## Films that contain tellurium: ionisation energy, minimum direct gap and electron affinity

For 13 films that contain tellurium, we calculated the ionisation energy, minimum direct gap and electron affinity with HSE06@PBE in GPAW, and the results are listed in the table. The structures used here had already been relaxed with another method, PBEsol.

| crystal | crystal structure | film | ionisation energy (eV) | minimum direct gap (eV) | electron affinity (eV) |
|---|---|---|---|---|---|
| Pb6TeSe2S3(100) | C2/m | 19.2 Å | 4.579 | 0.61 | 3.97 |
| GeSnTeS(11-20) | R3m | 8.2 Å | 4.872 | 1.20 | 3.77 |
| MgTe(110) | – | 12 Å, Te at the surface | 5.162 | 1.24 | 3.92 |
| Ge2TeS(11-20) | R3m | 8.0 Å | 4.989 | 1.30 | 3.79 |
| Pb5Te2Se3(110) | C2/m | 8.3 Å | 4.997 | 1.44 | 3.56 |
| Pb3TeSeS(11-20) | P3m1 | 8.7 Å | 5.093 | 1.66 | 3.48 |
| Cs2TeI6(111) | Fm-3m | 20.1 Å | 6.036 | 1.95 | 4.15 |
| CdTe(110) | zinc blende | 13.8 Å | 5.632 | 1.96 | 3.67 |
| Zn3TeSe2(110) | – | 12 Å, Te at the surface | 5.582 | 2.27 | 3.31 |
| NaInTeSe(100) | C2/m | 8.0 Å | 6.293 | 2.64 | 3.66 |
| KAlTe2(101) | I4/mcm | 10.7 Å | 5.217 | 2.74 | 2.56 |
| ZnCdTe2(11-20) | R3m | 4.4 Å | 5.842 | 2.91 | 2.94 |
| Mg3TeSeS(11-20) | P3m1 | 8.5 Å | 6.222 | 3.12 | 3.10 |

Here minimum direct gap and electron affinity tend to go in opposite directions: where the minimum direct gap is larger, the electron affinity is mostly smaller. The tendency does not hold everywhere. Take Cs2TeI6(111) and GeSnTeS(11-20): Cs2TeI6(111) has the larger minimum direct gap, 1.95 eV against 1.20 eV, but its electron affinity of 4.15 eV is larger than the 3.77 eV of GeSnTeS(11-20). The largest electron affinity in the table belongs to Cs2TeI6(111), at 4.15 eV, and the smallest to KAlTe2(101), at 2.56 eV.